Crystals of three elements compared by mean nearest-neighbour distance, density and minimum direct gap

Here we have 8 crystals of three elements. For each one, the mean nearest-neighbour distance, density and minimum direct gap were calculated with PBE+D3(BJ) in VASP.

| crystal | mean nearest-neighbour distance (Å) | density (g/cm³) | minimum direct gap (eV) |
|---|---|---|---|
| WMo3Se8 (P-6m2) | 2.53 | 7.7 | 1.36 |
| Bi5Sb3Se12 (Pm) | 2.76 | 7.2 | 0.90 |
| Mo2Se3S (Cm) | 2.46 | 6.7 | 1.27 |
| Sn3Se5S (P3m1) | 2.70 | 5.8 | 0.79 |
| Si3Bi2O9 (P6_3/m) | 1.71 | 5.5 | 3.52 |
| NaBiS2 (Fdd2) | 2.79 | 5.4 | 0.96 |
| MgSiO3 (R-3) | 1.82 | 3.8 | 6.20 |
| ScAlO3 (P3m1) | 1.88 | 3.6 | 3.58 |

Now compare the minimum direct gap with the mean nearest-neighbour distance. Crystals whose minimum direct gap is larger mostly have a smaller mean nearest-neighbour distance. This is a tendency, not a strict rule. Compare NaBiS2 with Sn3Se5S. The minimum direct gap is 0.96 eV for NaBiS2 and 0.79 eV for Sn3Se5S. The mean nearest-neighbour distance is 2.79 Å for NaBiS2 and 2.70 Å for Sn3Se5S. So here the trend breaks, since the mean nearest-neighbour distance of NaBiS2 is larger. In the table, NaBiS2 has the largest mean nearest-neighbour distance. That value is 2.79 Å. At the other end sits Si3Bi2O9, with 1.71 Å.